Below are 9 films that contain aluminium. For each one the table gives the electron affinity, mean nearest-neighbour distance, minimum direct gap and surface energy, as calculated with r2SCAN+rVV10 in the unnamed plane-wave code.

| crystal | crystal structure | film | electron affinity (eV) | mean nearest-neighbour distance (Å) | minimum direct gap (eV) | surface energy (J/m²) |
|---|---|---|---|---|---|---|
| Al4SbAsP2(11-20) | R3m | 10.0 Å | 4.505 | 2.39 | 1.10 | 0.9 |
| AlP(10-10) | wurtzite | 6.7 Å | 3.847 | 2.30 | 2.58 | 1.0 |
| AlN(110) | zinc blende | 9.3 Å | 2.759 | 1.84 | 3.40 | 2.7 |
| ScAlN2(010) | Pna2_1 | 13.7 Å | 1.806 | 1.91 | 2.98 | 2.1 |
| AlGa3PN3(010) | Cm | 5.0 Å | 3.863 | 1.92 | 1.68 | 1.3 |
| NbAlO4(010) | Pbcn | 11.3 Å | 3.954 | 1.83 | 3.25 | 1.4 |
| AlWO4(110) | C2/m | 14.5 Å | 4.536 | 1.87 | 1.08 | 1.9 |
| AlInCu2O4(10-10) | P-3m1 | 10.8 Å | 4.229 | 1.88 | 1.12 | 0.8 |
| Al2PN(11-20) | P3m1 | 7.0 Å | 3.551 | 1.96 | 1.94 | 0.6 |

For minimum direct gap, the extremes are AlN(110) (3.40 eV), with the largest value, and AlWO4(110) (1.08 eV), with the smallest value. A larger minimum direct gap mostly comes with a smaller electron affinity in this table, though not in every case. Counterexample: NbAlO4(010), minimum direct gap 3.25 eV, electron affinity 3.954 eV, against Al2PN(11-20), minimum direct gap 1.94 eV, electron affinity 3.551 eV. The minimum direct gap is larger for NbAlO4(010), the electron affinity larger.